# Bulk modulus and shear modulus of crystals that contain sulfur

The table below gives the bulk modulus and shear modulus of 18 crystals that contain sulfur. I calculated all values with PBEsol in GPAW 26.7.0.

```
crystal,bulk modulus (GPa),shear modulus (GPa)
Ge3Se2S (Immm),68.94,50.9
Zn3Al3AsP2S3 (Cm),78.69,39.1
SrS (rock salt),53.77,34.5
Li2S (antifluorite),42.56,32.9
Pb3SeS2 (P-3m1),58.02,32.1
BeHgS2 (P3m1),69.62,29.1
Zn4TeSe2S (Pmm2),64.33,28.4
ZnSn3S4 (Pm-3m),64.16,28.4
Ga2In2SeS3 (Pm),37.23,24.9
AlGaIn2SeS3 (Pm),35.08,23.4
MgZnSeS (P3m1),59.79,21.2
Cd4TeSeS2 (P3m1),52.85,15.0
Cd2HgTe2S (Imm2),47.09,14.3
Hg3TeS2 (I-4m2),52.65,13.3
KMnAgS2 (I-4m2),34.20,13.3
BaS2 (C2/c),42.02,13.0
Mg2TeS (Cm),41.93,12.9
VBS4 (I-4),23.69,11.5
```

The table shows a general trend of higher shear moduli in crystals with higher bulk moduli. The tendency does not hold for MgZnSeS and Li2S. The bulk modulus is 59.79 GPa for MgZnSeS and 42.56 GPa for Li2S, so it is higher for MgZnSeS, whereas the shear modulus of MgZnSeS (21.2 GPa) is lower than that of Li2S (32.9 GPa). Hg3TeS2 and Ga2In2SeS3 also depart from the tendency. Although the bulk modulus of Hg3TeS2 is higher, at 52.65 GPa compared with 37.23 GPa for Ga2In2SeS3, its shear modulus (13.3 GPa) is lower than that of Ga2In2SeS3 (24.9 GPa). At 78.69 GPa, the bulk modulus of Zn3Al3AsP2S3 is the highest in the set. The lowest bulk modulus belongs to VBS4, with 23.69 GPa. The 4 crystals that contain zinc have a mean bulk modulus of 66.74 GPa, and the others one of 47.12 GPa.